### Calculated work function and density of states near the Fermi level across films with (100) faces that contain silicon

This table gives the work function and density of states near the Fermi level of 7 films with (100) faces that contain silicon. Every value was computed with PBE using GPAW 26.7.0. All crystal structures had been relaxed with LDA before these calculations.

```
crystal        crystal structure                     film  work function (eV)  DOS within 0.2 eV of the Fermi level (states/eV per atom)
NiSi(100)                      –  10 Å, Si at the surface                4.80                                                      0.421
Pt2SiGe(100)              Pmn2_1                    7.2 Å                4.77                                                      0.401
Ni4Si3Ge(100)                  –  10 Å, Ge at the surface                4.64                                                      0.415
WMoSi4(100)                 Cmmm                    4.5 Å                4.28                                                      0.687
AlNi4Si3(100)                  –  10 Å, Al at the surface                4.11                                                      0.437
ZrVSi2(100)               Pmn2_1                    3.7 Å                3.99                                                      0.841
TiSi2(100)                  Fddd                    5.9 Å                3.77                                                      0.679
```

In general, a larger work function goes with a lower density of states near the Fermi level in this table. NiSi(100) and Pt2SiGe(100) run against this tendency: NiSi(100) has the larger work function of the two (4.80 eV against 4.77 eV), yet its density of states near the Fermi level is higher (0.421 states/eV per atom against 0.401 states/eV per atom). Crystals that contain nickel, 3 in all, reach a mean density of states near the Fermi level of 0.424 states/eV per atom. The remaining ones come to 0.652 states/eV per atom. Values of density of states near the Fermi level range from 0.401 states/eV per atom for Pt2SiGe(100) up to 0.841 states/eV per atom for ZrVSi2(100).